## Crystals of space group Pbcm that contain oxygen: lattice parameter c, volume per atom and band gap

In the following table I have gathered the lattice parameter c, volume per atom and band gap of 6 crystals of space group Pbcm that contain oxygen, which were obtained from PBEsol calculations carried out in VASP 6.6.1. The column for mean atomic mass follows from the formula alone and is therefore not a calculated result.

```
crystal  mean atomic mass (u)  c (Å)  volume per atom (Å³)  band gap (eV)
NaHO                    13.33  6.190                   9.5            3.4
VAgSeO5                 39.72  5.255                  13.2            0.4
BiOF                    81.33  5.309                  14.6            3.0
KCNO                    20.28  6.980                  16.0            4.7
TlBiO3                  92.27  5.222                  17.1            0.0
KAsO2                   36.50  5.417                  17.9            3.7
```

Of all the crystals in the table, KCNO has the largest lattice parameter c at 6.980 Å, while TlBiO3 has the smallest lattice parameter c at 5.222 Å. The lattice parameter c and the band gap appear to be linked, since a larger lattice parameter c generally comes with a larger band gap in this set.

Not all crystals fit this pattern, as the case of NaHO and KAsO2 shows: the lattice parameter c of NaHO is larger (6.190 Å against 5.417 Å), while its band gap is smaller (3.4 eV against 3.7 eV). In terms of lattice parameter c, VAgSeO5 and BiOF are almost the same (5.255 Å against 5.309 Å), whereas their band gap is clearly different (0.4 eV against 3.0 eV). The band gaps from PBEsol are usually smaller than the measured band gaps.